Calculated with PBE in GPAW: band gaps of 12 crystals that contain oxygen. Geometries were taken from PBEsol relaxations done before these calculations. No calculation went into the mean atomic mass. It is taken from the formula.

| crystal | structure | mean atomic mass (u) | band gap (eV) |
|---|---|---|---|
| SrFeO2 | P4/mmm | 43.87 | 0.0 |
| SrTiO3 | I4/mcm | 36.70 | 2.0 |
| LaIn2PO6 | P-3m1 | 49.55 | 0.8 |
| CaFePb2O4 | Pmmm | 71.79 | 0.0 |
| BaZrP2O8 | P-3m1 | 34.87 | 4.0 |
| Pb4As2O | I4/mmm | 142.09 | 0.0 |
| YTaO4 | Cmmm | 55.64 | 2.8 |
| Na2ZrMoO6 | R3 | 32.91 | 2.0 |
| LiNbO3 | C2/c | 29.57 | 3.7 |
| Mg5ZnO6 | P-3m1 | 23.57 | 3.5 |
| Sr2ScTaO6 | Amm2 | 49.71 | 1.5 |
| NbPb2SbO6 | Pmm2 | 72.51 | 0.7 |

As a rule, where the mean atomic mass is higher, the band gap is smaller. The tendency does not always hold. For YTaO4, the mean atomic mass is higher than for SrFeO2 (55.64 u against 43.87 u), and still its band gap is larger (2.8 eV against 0.0 eV). Averaged over the 3 crystals that contain lead, the band gap comes to 0.2 eV. Over the others it comes to 2.3 eV. With PBE, calculated band gaps tend to come out below measured values.